**Crystals of space group R-3m, calculated bulk modulus, Young's modulus, elastic constant C33 and density**

For 18 crystals of space group R-3m we have calculated the bulk modulus, Young's modulus, elastic constant C33 and density with PET-OMat-S, and the runs were done in UPET. The results are tabulated below.

\begin{tabular}{lrrrr}
\hline
crystal & bulk modulus (GPa) & Young's modulus (GPa) & C33 (GPa) & density (g/cm³) \\
\hline
InPb & 36.8 & 19 & 58 & 8.92 \\
Cd4SnSe5 & 55.6 & 65 & 84 & 6.51 \\
In2Co3Te2 & 71.0 & 101 & 106 & 8.18 \\
LaCu2Si & 85.1 & 96 & 104 & 6.57 \\
Al2AsP & 96.2 & 124 & 156 & 3.80 \\
Al4NiRu & 114.5 & 100 & 173 & 4.61 \\
CoPdSi2Ge2 & 118.0 & 107 & 160 & 6.50 \\
HfVGe2 & 130.7 & 91 & 153 & 8.75 \\
CoCu2Ag & 131.7 & 119 & 211 & 9.22 \\
NiCu2Ag & 136.3 & 127 & 220 & 9.29 \\
Mn2GaTlCo4 & 138.0 & 180 & 244 & 10.15 \\
Co3Ni2Si10 & 157.1 & 148 & 244 & 4.93 \\
MnFeCo3Pd3 & 160.1 & 186 & 308 & 9.56 \\
Fe6GeAs & 160.1 & 177 & 292 & 8.64 \\
Al4InN5 & 218.2 & 378 & 508 & 5.23 \\
ZnSiN2 & 220.7 & 209 & 371 & 5.73 \\
Zr2Hf3N5 & 245.8 & 338 & 382 & 11.05 \\
TiTa2Nb2N5 & 279.3 & 237 & 350 & 10.34 \\
\hline
\end{tabular}

- Young's modulus runs from 19 GPa for InPb up to 378 GPa for Al4InN5.
- By and large, the Young's modulus rises with the elastic constant C33. Crystals whose elastic constant C33 is higher tend to have a Young's modulus that is higher.
- Al4NiRu goes against this: its elastic constant C33 is higher than that of Al2AsP (173 GPa against 156 GPa), yet its Young's modulus is lower (100 GPa against 124 GPa).
- Splitting the table, the 4 crystals that contain nitrogen average 290 GPa in Young's modulus, and the rest average 117 GPa.